## Single layers compared by ionisation energy, electron affinity and band gap

We calculated the ionisation energy, electron affinity and band gap of 10 single layers with PBE+rVV10L, using VASP 6.6.1, and collect the values below. Structures used here come from earlier relaxations with PBE+D3(BJ).

```json
[
  {"crystal": "SbBrO", "ionisation energy (eV)": 6.7, "electron affinity (eV)": 4.991, "band gap (eV)": 1.74},
  {"crystal": "ZrS2", "ionisation energy (eV)": 6.4, "electron affinity (eV)": 5.318, "band gap (eV)": 1.08},
  {"crystal": "GaS", "ionisation energy (eV)": 6.3, "electron affinity (eV)": 3.780, "band gap (eV)": 2.53},
  {"crystal": "SnSe2", "ionisation energy (eV)": 6.0, "electron affinity (eV)": 5.226, "band gap (eV)": 0.75},
  {"crystal": "Bi2Se3", "ionisation energy (eV)": 5.9, "electron affinity (eV)": 5.032, "band gap (eV)": 0.92},
  {"crystal": "NaBH4O4", "ionisation energy (eV)": 5.9, "electron affinity (eV)": 1.350, "band gap (eV)": 4.60},
  {"crystal": "GaSe", "ionisation energy (eV)": 5.9, "electron affinity (eV)": 3.865, "band gap (eV)": 2.01},
  {"crystal": "Sb2Se3", "ionisation energy (eV)": 5.2, "electron affinity (eV)": 4.405, "band gap (eV)": 0.78},
  {"crystal": "As2Se3", "ionisation energy (eV)": 5.2, "electron affinity (eV)": 4.407, "band gap (eV)": 0.76},
  {"crystal": "MgH2O2", "ionisation energy (eV)": 4.5, "electron affinity (eV)": 1.275, "band gap (eV)": 3.22}
]
```

In most pairs of crystals, the one with the larger electron affinity has the smaller band gap. ZrS2 and As2Se3 go against this tendency. ZrS2 has the larger electron affinity (5.318 eV against 4.407 eV), yet its band gap, 1.08 eV, is larger than that of As2Se3, 0.76 eV. SbBrO and Sb2Se3 do not follow the tendency either. SbBrO reaches the larger electron affinity of the two (4.991 eV against 4.405 eV), yet its band gap (1.74 eV) is larger than that of Sb2Se3 (0.78 eV). The 3 crystals that contain oxygen have a mean band gap of 3.19 eV, the others one of 1.26 eV.